Table of point defects in crystals that contain germanium with their computed change in volume per atom and substitution energy

What you see in the table are the change in volume per atom and substitution energy of 14 point defects in crystals that contain germanium, calculated with SevenNet-l3i5 using SevenNet.

| crystal | crystal structure | defect | change in volume (%) | substitution energy (eV) |
|---|---|---|---|---|
| NiPdGe | P4/nmm | Si-doped, cell of 24 atoms | −1.0 | −0.64 |
| ZrHfGe2O8 | P422 | Nb-doped, cell of 48 atoms | −0.8 | 2.87 |
| Hf2Ge | I4/mcm | Ta-doped, cell of 24 atoms | −0.8 | 0.56 |
| FeCo2Ge | Heusler | Si-doped, cell of 32 atoms | −0.7 | −0.72 |
| GeC | P3m1 | N-doped, cell of 40 atoms | 0.2 | −0.94 |
| Ge5SnN8 | R-3m | C-doped, cell of 28 atoms | 0.3 | 1.85 |
| ZnGeN2 | R3m | C-doped, −0.8% biaxial strain in the (0001) plane, cell of 28 atoms | 0.5 | 3.21 |
| Si2GeSnC2 | P3m1 | B-doped, cell of 36 atoms | 0.6 | 0.32 |
| CdGeP2 | I-42d | Tl-doped, cell of 32 atoms | 0.6 | 0.71 |
| Mg2GeSnO6 | R3 | Ga-doped, cell of 40 atoms | 0.8 | 0.57 |
| GeN2 | Pa-3 | F-doped, cell of 24 atoms | 1.2 | −2.13 |
| HfGe5N8 | Pm | O-doped, cell of 28 atoms | 1.2 | −1.83 |
| PtGe | Pnma | Sn-doped, cell of 32 atoms | 1.3 | 0.10 |
| W3Si4Ge2 | C2/m | Sb-doped, cell of 27 atoms | 2.4 | 2.05 |

The substitution energy and the change in volume per atom seem unrelated for these crystals, at least in any way the table makes clear.

All defects here are neutral. Their energies assume that atoms are exchanged with the pure elements.